Using SCAN in VASP, we calculated the minimum direct gaps of 6 crystals that contain germanium, and the results are collected in the table below. Each structure had first been relaxed with HSE06, a separate method from that used for the calculations themselves. The figure for mean atomic mass is no product of the calculations: the formula fixes it.

\begin{tabular}{lrrr}
\hline
crystal & structure & mean atomic mass (u) & minimum direct gap (eV) \\
\hline
Cu2HgGeS4 & I-42m & 66.07 & 0.3 \\
Zr2TiGeO8 & Cmm2 & 35.91 & 2.7 \\
ZnGeO3 & R-3 & 37.20 & 3.2 \\
Mg2GeO4 & I-42d & 26.46 & 3.9 \\
MgGeO3 & R-3 & 28.99 & 5.0 \\
SiGeO4 & F-43m & 27.45 & 5.0 \\
\hline
\end{tabular}

As a loose trend, the minimum direct gap is smaller in those crystals whose mean atomic mass is higher. The comparison of MgGeO3 with Mg2GeO4 goes against the trend. With 28.99 u to 26.46 u, MgGeO3 has the higher mean atomic mass, but with 5.0 eV to 3.9 eV, its minimum direct gap is the larger of the two.